The minimum direct gap and effective hole mass shown here were calculated for 14 crystals that contain hafnium with GPAW 26.7.0 at the GLLB-SC level. Structure relaxation had been done beforehand with PBEsol. Mean atomic masses are taken from the formulas, not from the calculations.

| crystal | mean atomic mass (u) | minimum direct gap (eV) | hole mass (mₑ) |
|---|---|---|---|
| HfSi5N8 (I-4) | 30.8 | 5.65 | 1.73 |
| HfSi5N8 (Pm) | 30.8 | 5.19 | 1.37 |
| ZrHfSi2O8 (I-4) | 37.8 | 7.77 | 1.46 |
| Hf2TiSiO8 (Cmm2) | 46.7 | 4.31 | 2.90 |
| HfTiO4 (I4_1md) | 48.4 | 4.68 | 2.37 |
| HfSiC2 (Cm) | 57.6 | 1.88 | 1.55 |
| HfSiC2 (R3m) | 57.6 | 2.46 | 1.22 |
| Hf2SiN4 (Cc) | 63.0 | 4.29 | 2.24 |
| HfO2 (P4_2/mnm) | 70.2 | 7.01 | 2.37 |
| HfSnS4 (I-4) | 70.9 | 3.11 | 1.11 |
| HfSn3Se2S6 (Cm) | 73.7 | 1.19 | 0.88 |
| Hf2Sn2SeS7 (P1) | 74.8 | 0.74 | 0.55 |
| HfSnSe2S2 (C2) | 86.5 | 2.23 | 0.91 |
| HfPtGe (half-Heusler) | 148.7 | 1.73 | 0.31 |

- The minimum direct gap ranges from 0.74 eV for Hf2Sn2SeS7 to 7.77 eV for ZrHfSi2O8.
- In general, the mean atomic mass decreases as the minimum direct gap increases, though not in every case.
- HfO2 and Hf2TiSiO8 go against this. HfO2 has the larger minimum direct gap (7.01 eV against 4.31 eV), yet its mean atomic mass, 70.2 u, is higher than that of Hf2TiSiO8, 46.7 u.
- A further case is HfSnS4 against HfSiC2 (Cm). Although HfSnS4 has the larger minimum direct gap (3.11 eV versus 1.88 eV), its mean atomic mass is higher, at 70.9 u compared with 57.6 u for HfSiC2 (Cm).

Not every crystal here is known to exist outside calculations, and this kind of calculation does not show which ones can be made.